## Band gap, surface energy, electron affinity and mean nearest-neighbour distance across films that contain antimony, as calculated

Each of the 8 films that contain antimony in this table has its band gap, surface energy, electron affinity and mean nearest-neighbour distance from a PBEsol calculation run in VASP 6.6.1.

```
crystal          crystal structure   film  band gap (eV)  surface energy (J/m²)  electron affinity (eV)  mean nearest-neighbour distance (Å)
Sb2TeSeS(010)               P2_1/m  4.1 Å           1.63                   0.20                    3.65                                 2.55
Al3SbAsP(010)                   Cm  4.1 Å           1.76                   0.63                    3.82                                 2.38
Ga3SbAsP(010)                   Cm  4.1 Å           1.40                   0.53                    3.76                                 2.37
AlInSbP(11-20)                 R3m  6.4 Å           0.28                   0.66                    4.80                                 2.47
Al2B2SbAs3(010)                 Cm  3.7 Å           1.25                   0.59                    4.02                                 2.13
In3SbP2(11-20)                P3m1  4.3 Å           1.54                   0.43                    3.64                                 2.54
Ga5SbAs4(11-20)                R3m  8.1 Å           0.80                   0.61                    4.05                                 2.46
AlGaInSb3(100)                Imm2  4.4 Å           0.91                   0.46                    3.94                                 2.65
```

Across the table, band gaps run from 0.28 eV for AlInSbP(11-20) to 1.76 eV for Al3SbAsP(010). Sorting the table by electron affinity reveals a broad trend: crystals with a larger electron affinity mostly have a smaller band gap. One pair that goes against it is Al3SbAsP(010) and In3SbP2(11-20). Although Al3SbAsP(010) has the larger electron affinity, 3.82 eV compared with 3.64 eV, its band gap of 1.76 eV is larger than the 1.54 eV of In3SbP2(11-20).